Density and volume per atom of crystals of space group P6_3/mmc

Calculations with SevenNet-0, carried out in SevenNet 0.13.0, yielded the density and volume per atom of the 17 crystals of space group P6_3/mmc shown in the table. The column of mean atomic mass is taken from the formulae and does not depend on the calculations.

```
crystal  density (g/cm³)  volume per atom (Å³)  mean atomic mass (u)
Sc2Pb               6.88                  23.9                 99.04
HfPbO3              9.60                  15.0                 86.74
Na2Se               2.95                  23.4                 41.65
BaMg2               3.06                  33.6                 61.98
Hf3C2              11.86                  15.7                111.90
NbFe2               8.70                  13.0                 68.20
YTiO3               4.71                  13.0                 36.95
Na2S                2.08                  20.7                 26.01
Li3Ni               2.38                  13.8                 19.88
Fe3Sn               8.57                  13.9                 71.56
SiGe                3.82                  21.9                 50.36
Y2In                5.65                  28.7                 97.54
TiZn2               6.50                  15.2                 59.54
Ba3LiN              3.48                  41.3                 86.59
Hf3Pt              15.13                  20.0                182.64
Cd2Bi               8.83                  27.2                144.60
Na2Te               3.39                  28.3                 57.86
```

As a rule, crystals whose mean atomic mass is higher also have a higher density. One departure is seen for BaMg2, whose mean atomic mass of 61.98 u is higher than the 36.95 u of YTiO3, while its density of 3.06 g/cm³ is lower than the 4.71 g/cm³ of YTiO3. Because density is determined by mean atomic mass and volume per atom, the heavier atoms of BaMg2 are outweighed by its larger volume per atom: 33.6 Å³, compared with 13.0 Å³ for YTiO3. BaMg2 is therefore less dense than YTiO3. A similar exception is presented by Y2In in comparison with NbFe2. Although a higher mean atomic mass is computed for Y2In (97.54 u, against 68.20 u for NbFe2), a density of 5.65 g/cm³ is obtained, which is lower than the value of 8.70 g/cm³ for NbFe2. Y2In has the heavier atoms, yet it is less dense than NbFe2. The reason is the volume per atom, which is 28.7 Å³ for Y2In and 13.0 Å³ for NbFe2.